For 6 point defects in crystals that contain oxygen, the table gives the maximum atomic spin moment and density of states near the Fermi level, all calculated in SIESTA 5.4.2 at the PW91 level. For the structures, we relied on a prior relaxation with PBEsol.

| crystal | crystal structure | defect | max. spin moment of an atom (μB) | DOS within 0.4 eV of the Fermi level (states/eV per atom) |
|---|---|---|---|---|
| Li3FeCo2O6 | C2/m | O vacancy (next to 1 Co, 2 Fe and 3 Li), cell of 35 atoms | 3.933 | 0.24 |
| CrO2 | P4_2/mnm | O vacancy, cell of 23 atoms | 2.273 | 0.32 |
| MnCrO4 | Cmmm | Mn vacancy, cell of 23 atoms | 2.479 | 0.34 |
| NaCdO2 | R-3m | 14.3% Mn | 2.034 | 0.53 |
| Fe3Co3O8 | R-3m | Fe-on-Co antisite (6-fold site), cell of 28 atoms | 2.296 | 0.70 |
| Fe2CuO4 | spinel | Na-doped, cell of 28 atoms | 1.393 | 0.75 |

In most cases, the crystals with a higher density of states near the Fermi level show a smaller maximum atomic spin moment. The Mn vacancy in MnCrO4 and the O vacancy in CrO2 go against the trend. With 0.34 states/eV per atom against 0.32 states/eV per atom, the Mn vacancy in MnCrO4 has the higher density of states near the Fermi level, yet its maximum atomic spin moment of 2.479 μB is larger than the 2.273 μB of the O vacancy in CrO2. Among these, Na-doped Fe2CuO4 has the highest density of states near the Fermi level (0.75 states/eV per atom) and the O vacancy in Li3FeCo2O6 has the lowest density of states near the Fermi level (0.24 states/eV per atom).